Listed below are the density and mean nearest-neighbour distance of 9 crystals that contain yttrium, as obtained from calculations at the PET-OMat-S level with UPET. The mean atomic mass requires no calculation of the kind reported here, since it is fixed by the chemical formula.

| crystal | structure | density (g/cm³) | mean atomic mass (u) | mean nearest-neighbour distance (Å) |
|---|---|---|---|---|
| Y3ZnTlP4 | P-43m | 4.002 | 73 | 2.64 |
| YP2 | P6/mmm | 4.478 | 50 | 2.61 |
| CaY2CrO6 | R-3 | 4.637 | 37 | 2.05 |
| YAs | rock salt | 5.491 | 82 | 2.92 |
| Y2In | P6_3/mmc | 5.705 | 98 | 3.20 |
| YFe2Si2 | I4/mmm | 5.725 | 51 | 2.43 |
| YZr2Al3Ni3 | Amm2 | 5.843 | 59 | 2.58 |
| Y3InN4 | Pm-3m | 6.290 | 55 | 2.44 |
| YRu3Si2 | P6/mmm | 7.673 | 75 | 2.56 |

A positive relation between mean atomic mass and mean nearest-neighbour distance is apparent. Crystals whose mean atomic mass is higher generally have a larger mean nearest-neighbour distance, though not in every case. Y3InN4 and YP2 go against this tendency. Y3InN4 has the higher mean atomic mass of the two (55 u against 50 u). Yet its mean nearest-neighbour distance is smaller: 2.44 Å against 2.61 Å. The mean nearest-neighbour distance ranges from 2.05 Å for CaY2CrO6 to 3.20 Å for Y2In.